# Calculated longitudinal speed of sound and Debye temperature of crystals that contain silicon

With MACE-MPA-0 in MACE 0.3.16, the longitudinal speed of sound and Debye temperature were calculated for 13 crystals that contain silicon, and the table collects the results.

| crystal | longitudinal speed of sound (km/s) | elastic Debye temperature (K) |
|---|---|---|
| VSi3C4 (P3m1) | 9.8 | 815 |
| PtRu3Si2Ge2 (Amm2) | 5.1 | 360 |
| Ba4Si3GeO12 (P1) | 4.5 | 324 |
| Zn2SiSnO6 (R-3) | 5.9 | 369 |
| Li2CdSi2Sn (R3m) | 4.3 | 288 |
| MnCoSiGe (P2_1) | 6.1 | 522 |
| Zr2TiMoSi4 (Pm) | 7.0 | 526 |
| SnSiO4 (F-43m) | 7.3 | 374 |
| SiGe3Sn2 (P3m1) | 4.2 | 238 |
| Si3Sb4 (Fd-3m) | 3.6 | 179 |
| ZrNbSiC (R3m) | 6.1 | 426 |
| CoNi6IrSi8 (Pm) | 6.3 | 475 |
| TaSi3C4 (P-43m) | 6.8 | 554 |

The Debye temperature of VSi3C4, 815 K, is the highest in the table, and that of Si3Sb4, 179 K, is the lowest. Crystals with a higher Debye temperature tend to have a higher longitudinal speed of sound as well. The tendency does not hold for MnCoSiGe and SnSiO4: the Debye temperature of MnCoSiGe is higher (522 K against 374 K), but its longitudinal speed of sound, 6.1 km/s, is lower than that of SnSiO4, 7.3 km/s. Averaged over the 3 crystals that contain carbon, the Debye temperature is 598 K, against 366 K for the rest.

Some of these crystals exist only on paper, and calculations of this kind cannot show whether all of them can be made.